# Results for point defects in crystals that contain germanium: calculated change in volume per atom and distance to the site's neighbours

Listed below are the change in volume per atom and distance to the site's neighbours of 10 point defects in crystals that contain germanium, as obtained from calculations at the GFN1-xTB level with tblite 0.8.0.

```json
[
  {"crystal": "Si3Ge5Sn2", "crystal structure": "C2", "defect": "Sb-doped, cell of 30 atoms", "change in volume (%)": 1.543, "mean distance to neighbours (Å)": 2.6511},
  {"crystal": "Si5Ge3Sn2", "crystal structure": "R3m", "defect": "Sb-doped, cell of 30 atoms", "change in volume (%)": 1.248, "mean distance to neighbours (Å)": 2.7062},
  {"crystal": "Si3Ge4Sn", "crystal structure": "I2_12_12_1", "defect": "Sb-doped, cell of 32 atoms", "change in volume (%)": 1.124, "mean distance to neighbours (Å)": 2.6300},
  {"crystal": "Si7Ge3", "crystal structure": "Cm", "defect": "Al-doped, cell of 30 atoms", "change in volume (%)": 0.691, "mean distance to neighbours (Å)": 2.4816},
  {"crystal": "Ge", "crystal structure": "P6_3/mmc", "defect": "3.12% Ga", "change in volume (%)": 0.616, "mean distance to neighbours (Å)": 2.5392},
  {"crystal": "SiGe5", "crystal structure": "Cm", "defect": "25% Ga, +1.5% biaxial strain in the (11-20) plane", "change in volume (%)": 0.496, "mean distance to neighbours (Å)": 2.5368},
  {"crystal": "SiGe2Sn", "crystal structure": "P6_3mc", "defect": "25% Nb, +0.8% biaxial strain in the (0001) plane", "change in volume (%)": 0.254, "mean distance to neighbours (Å)": 2.5615},
  {"crystal": "Ge4Sn", "crystal structure": "Imm2", "defect": "6.25% As", "change in volume (%)": -0.062, "mean distance to neighbours (Å)": 2.5166},
  {"crystal": "Ge11Sn", "crystal structure": "P3m1", "defect": "P-doped, cell of 48 atoms", "change in volume (%)": -0.311, "mean distance to neighbours (Å)": 2.5356},
  {"crystal": "Si3Ge5", "crystal structure": "Cm", "defect": "16.7% P", "change in volume (%)": -0.553, "mean distance to neighbours (Å)": 2.4879}
]
```

For most pairs of crystals in the table, the one with the larger distance to the site's neighbours also has the larger change in volume per atom. One departure from the trend concerns SiGe2Sn with 25% Nb and Al-doped Si7Ge3. With 2.5615 Å against 2.4816 Å, SiGe2Sn with 25% Nb has the larger distance to the site's neighbours, but its change in volume per atom (0.254 %) is smaller than that of Al-doped Si7Ge3 (0.691 %). With a change in volume per atom of 1.543 %, Sb-doped Si3Ge5Sn2 stands at the top of the set. Si3Ge5 with 16.7% P stands at the bottom, with -0.553 %. The 7 crystals that contain silicon have a mean change in volume per atom of 0.686 %, compared with 0.081 % for the remaining ones.